Calculations with PBE, run in CP2K 2026.2, provide the electron affinity, ionisation energy, minimum direct gap and surface energy relative to the bulk and H2 of the 13 films that contain silicon listed below.

| crystal | crystal structure | film | electron affinity (eV) | ionisation energy (eV) | minimum direct gap (eV) | surface energy against bulk and H2 (J/m²) |
|---|---|---|---|---|---|---|
| Si2Ge3Sn(100) | I-4m2 | 6.1 Å, H-capped | 3.181 | 4.2 | 1.053 | 0.249 |
| SiGe(100) | Pmma | 7.9 Å, H-capped | 2.963 | 4.3 | 1.365 | 0.205 |
| Si3Ge(010) | Cc | 6.7 Å, H-capped | 3.669 | 4.4 | 1.046 | 0.103 |
| SiGe2(100) | C2/m | 18.0 Å, H-capped | 3.672 | 4.4 | 0.885 | 0.255 |
| SiGe2Sn(001) | C2/m | 21.3 Å, H-capped | 4.223 | 4.5 | 0.428 | 0.530 |
| Si5Ge(010) | Imm2 | 17.4 Å, H-capped | 3.597 | 4.5 | 0.898 | 0.094 |
| Si3Sn(010) | Fmm2 | 9.7 Å, H-capped | 3.692 | 4.6 | 1.102 | 0.270 |
| SiGe4Sn(11-20) | P3m1 | 8.2 Å, H-capped | 3.702 | 4.6 | 1.148 | 0.276 |
| SiGeSn(001) | C2/m | 10.6 Å, H-capped | 3.962 | 4.7 | 0.783 | 0.567 |
| Si3GeSn2(100) | Imm2 | 4.1 Å, H-capped | 3.328 | 4.8 | 1.425 | 0.214 |
| SiGeSn2(001) | C2/m | 7.5 Å, H-capped | 4.111 | 4.9 | 0.880 | 0.738 |
| SiC(110) | zinc blende | 9.2 Å, H-capped | 2.855 | 5.1 | 2.250 | -0.111 |
| Si2GeSn(11-20) | P3m1 | 6.2 Å, H-capped | 3.103 | 5.1 | 2.377 | 0.196 |

- Of all the entries, SiGeSn2(001) shows the highest surface energy relative to the bulk and H2 (0.738 J/m²) and SiC(110) the lowest (-0.111 J/m²).
- As a rule, those crystals whose electron affinity is larger also have a surface energy relative to the bulk and H2 that is higher.
- An exception is Si3Ge(010) compared with Si2Ge3Sn(100). Its electron affinity is larger: 3.669 eV versus 3.181 eV. Its surface energy relative to the bulk and H2 is lower: 0.103 J/m² versus 0.249 J/m².
- Si5Ge(010) and SiGe(100) also run against the tendency: the electron affinity is larger for Si5Ge(010), at 3.597 eV compared with 2.963 eV, while the surface energy relative to the bulk and H2 of Si5Ge(010), 0.094 J/m², is lower than that of SiGe(100), 0.205 J/m².
- A mean surface energy relative to the bulk and H2 of 0.380 J/m² is found for the 8 entries that contain tin, against 0.109 J/m² for the rest of the table.